Shear modulus and mean nearest-neighbour distance for a set of crystals that contain niobium: calculated values

Calculations with PET-OMAD-S in UPET were carried out for 8 crystals that contain niobium. The table gives the resulting shear modulus and mean nearest-neighbour distance.

```
crystal	structure	shear modulus (GPa)	mean nearest-neighbour distance (Å)
Nb3Au	Pm-3n	55.17	2.66
Zr2Nb3C2N3	Cm	142.08	2.20
YNbBe2SiGe	P3m1	111.20	2.38
TiNb2CN2	P3m1	139.99	2.16
TiNbMoSi6	P2	118.72	2.53
Hf3NbN4	R-3m	154.15	2.23
NbAg3TeS3	R3m	13.51	2.43
NbMo5	Cmmm	85.35	2.71
```

In general, the shear modulus is lower where the mean nearest-neighbour distance is larger, with some exceptions. The tendency does not hold for Hf3NbN4 and TiNb2CN2: with 2.23 Å the mean nearest-neighbour distance of Hf3NbN4 is larger than the 2.16 Å of TiNb2CN2, while the shear modulus of Hf3NbN4, 154.15 GPa, is higher than that of TiNb2CN2, 139.99 GPa. The largest mean nearest-neighbour distance in the table belongs to NbMo5 (2.71 Å), the smallest to TiNb2CN2 (2.16 Å).